## Point defects in crystals that contain silicon: density of states near the Fermi level and substitution energy

I calculated the density of states near the Fermi level and substitution energy of 9 point defects in crystals that contain silicon with r2SCAN in VASP 6.6.1, and the table below lists the results.

| crystal | crystal structure | defect | DOS within 0.4 eV of the Fermi level (states/eV per atom) | substitution energy (eV) |
|---|---|---|---|---|
| WMoSi2Ge2 | Cmmm | Ga-doped, cell of 36 atoms | 0.17 | −0.23 |
| Ti4Si3Ge | Fmmm | Zr-doped, cell of 32 atoms | 0.55 | 0.11 |
| Si5Ge2C3 | Cm | P-doped, cell of 30 atoms | 0.12 | 0.34 |
| YRh2Si2 | I4/mmm | Au-doped, cell of 25 atoms | 0.44 | 1.90 |
| SrAl2GaSi | P-3m1 | In-doped, cell of 40 atoms | 0.29 | 0.37 |
| Ta2Si | I4/mcm | Au-doped, cell of 24 atoms | 0.55 | 2.06 |
| TiTaSi2 | P-6m2 | Al-doped, cell of 36 atoms | 0.46 | 0.09 |
| SiSn | Cm | B-doped, cell of 32 atoms | 0.11 | 0.95 |
| WMoSi4C6 | P3m1 | Bi-doped, cell of 48 atoms | 0.32 | 4.94 |

In this set the substitution energy is lowest for Ga-doped WMoSi2Ge2 (−0.23 eV) and highest for Bi-doped WMoSi4C6 (4.94 eV). There is no clear tendency linking the density of states near the Fermi level to the substitution energy among these crystals. Averaged over the 3 crystals that contain germanium, the substitution energy is 0.07 eV. For the rest it is 1.72 eV.